The table lists the distance to the site's neighbours and change in volume per atom of 15 point defects in crystals that contain yttrium, calculated with r2SCAN in VASP.

```
crystal    crystal structure                      defect  mean distance to neighbours (Å)  change in volume (%)
Y2Sc2InN5               R-3m                    6.67% Se                           2.5805                   4.4
Y2Sc4InN7               I4mm                    12.5% Sn                           2.3654                   1.0
YGaO3                 P6_3cm  Ge-doped, cell of 30 atoms                           1.9367                   0.9
YSb              zinc blende  Ca-doped, cell of 32 atoms                           3.1407                   0.6
YScN2                 P4/mmm   C-doped, cell of 32 atoms                           2.3822                   0.6
YPb3              Cu3Au type                    12.5% Ca                           3.4538                   0.6
YVO4                I4_1/amd  Ge-doped, cell of 36 atoms                           1.7518                   0.3
Y3Sc2InN6               P2/m  Mg-doped, cell of 24 atoms                           2.4038                  −0.1
YSc3InN5                 R3m   O-doped, cell of 30 atoms                           2.3392                  −0.3
YNi4B                 P6/mmm                       25% C                           1.9788                  −0.4
YScInN3                 C2/m                      25% Ge                           2.2887                  −0.6
Y4Sb2S3                P-6m2                    16.7% Ge                           2.9884                  −0.7
YRh2Ge2               I4/mmm                      25% Si                           2.3878                  −1.7
YC2                   I4/mmm  Sc-doped, cell of 24 atoms                           2.5641                  −2.0
YTi2Ga4               I4/mmm                      25% Si                           2.7511                  −2.5
```

No clear trend connects distance to the site's neighbours with change in volume per atom in this set. For Y2Sc2InN5 with 6.67% Se and Sc-doped YC2, the distance to the site's neighbours is almost the same, 2.5805 Å and 2.5641 Å, whereas the change in volume per atom is clearly different, 4.4 % and −2.0 %.